## Crystals that contain tellurium: effective hole mass, band gap and transverse speed of sound

Calculations with r2SCAN in VASP 6.6.1 provided the effective hole mass, band gap and transverse speed of sound of the 14 crystals that contain tellurium in the table.

| crystal | structure | hole mass (mₑ) | band gap (eV) | transverse speed of sound (km/s) |
|---|---|---|---|---|
| Be2TeSe | I-42d | 0.4 | 2.62 | 3.22 |
| AlCuTe2 | I-42d | 0.3 | 1.67 | 2.29 |
| Ge3TeSeS | P3m1 | 0.4 | 0.58 | 2.07 |
| Mg4Te3S | Cm | 0.6 | 2.45 | 2.06 |
| Ga4Te2Se3S | Cm | 0.5 | 2.06 | 2.04 |
| Mg3CdTe4 | P-43m | 0.4 | 2.40 | 1.80 |
| AlCd2AgTe4 | I-42m | 0.3 | 1.38 | 1.69 |
| Cd4TeSe2S | P-42m | 0.2 | 0.95 | 1.66 |
| AlCdAgHgTe4 | I-4 | 0.3 | 0.92 | 1.61 |
| Cd4Te3Se | P-4m2 | 0.2 | 1.02 | 1.60 |
| GaInHgTe4 | I-4 | 0.2 | 0.84 | 1.59 |
| In2Ag2TeSe3 | C2 | 0.2 | 0.40 | 1.56 |
| AlAgHg2Te4 | I-42m | 0.1 | 0.50 | 1.54 |
| TlAgTe | Pnma | 0.6 | 0.89 | 1.17 |

For most pairs of crystals in the table, the one with the higher transverse speed of sound also has the larger band gap. Ge3TeSeS and Cd4Te3Se do not follow this trend. Ge3TeSeS has the higher transverse speed of sound (2.07 km/s against 1.60 km/s), but its band gap is smaller (0.58 eV against 1.02 eV). Of the crystals in the table, Be2TeSe has the highest transverse speed of sound (3.22 km/s) and TlAgTe the lowest transverse speed of sound (1.17 km/s). Averaged over the 5 crystals that contain silver, the transverse speed of sound is 1.51 km/s, while the other crystals give a mean of 2.04 km/s. A similar transverse speed of sound does not imply a similar band gap, as seen for Ge3TeSeS (2.07 km/s, 0.58 eV) and Ga4Te2Se3S (2.04 km/s, 2.06 eV).